Band gaps across crystals that contain yttrium

We calculate the band gaps of 8 crystals that contain yttrium with PBEsol, running SIESTA, and collect the results in this table. The crystal structures come from an earlier relaxation with r2SCAN. The mean atomic mass does not come from the calculations. It follows directly from the formula.

```
crystal      structure  band gap (eV)  mean atomic mass (u)
YMgAg            P-62m           0.00                    74
YMgAu            P-62m           0.00                   103
Cs2YAuI6        P4/mmm           0.00                   131
LuY2Cd3          P-3m1           0.00                   115
YSc3InN5           R3m           0.42                    41
Y2ScGa2InN6         Cm           1.30                    47
YScTa2O8            P2           4.07                    52
YScO3              R32           4.29                    36
```

Crystals with a higher mean atomic mass mostly have a smaller band gap. Compare YScTa2O8 with YSc3InN5: YScTa2O8 has a higher mean atomic mass (52 u against 41 u), and still its band gap is larger (4.07 eV against 0.42 eV). The mean band gap is 2.52 eV among the 4 crystals that contain scandium and 0.00 eV among the others.